Crystals that contain tantalum compared by formation energy and mean nearest-neighbour distance

This brief covers 13 crystals that contain tantalum. For each, it gives formation energy and mean nearest-neighbour distance. The values come from LDA calculations run in VASP.

```
crystal             formation energy (eV/atom)  mean nearest-neighbour distance (Å)
Ba2TaBiO6 (C2/m)                        −2.939                               2.1460
Li7TaO6 (R3)                            −2.516                               1.8864
TaN (WC type)                           −1.568                               2.2072
Ta3PbS6 (P6_3/mcm)                      −1.212                               2.4890
Ta2Nb4C3N3 (P3m1)                       −0.998                               2.1870
TaNb2P3 (Immm)                          −0.644                               2.4737
TaNbP2 (P4/mmm)                         −0.606                               2.4960
Ti3TaCo12 (R-3m)                        −0.360                               2.4673
TiTa3Co8 (P3m1)                         −0.332                               2.4385
Ta4Al11Ru (C222)                        −0.302                               2.6776
Ta3Sb (Pm-3n)                           −0.141                               2.6835
TaWMo4 (Cmmm)                           −0.095                               2.7080
TaW2Mo2 (I4/mmm)                        −0.075                               2.7099
```

At the top of the formation energy range is TaW2Mo2, with −0.075 eV/atom. At the bottom is Ba2TaBiO6, with −2.939 eV/atom. The formation energy and the mean nearest-neighbour distance tend to rise together. Crystals with a higher formation energy mostly have a larger mean nearest-neighbour distance. Compare TiTa3Co8 with Ta3PbS6. The formation energy of TiTa3Co8 is higher, at −0.332 eV/atom against −1.212 eV/atom. The mean nearest-neighbour distance of TiTa3Co8 is smaller, at 2.4385 Å against 2.4890 Å. This breaks the trend.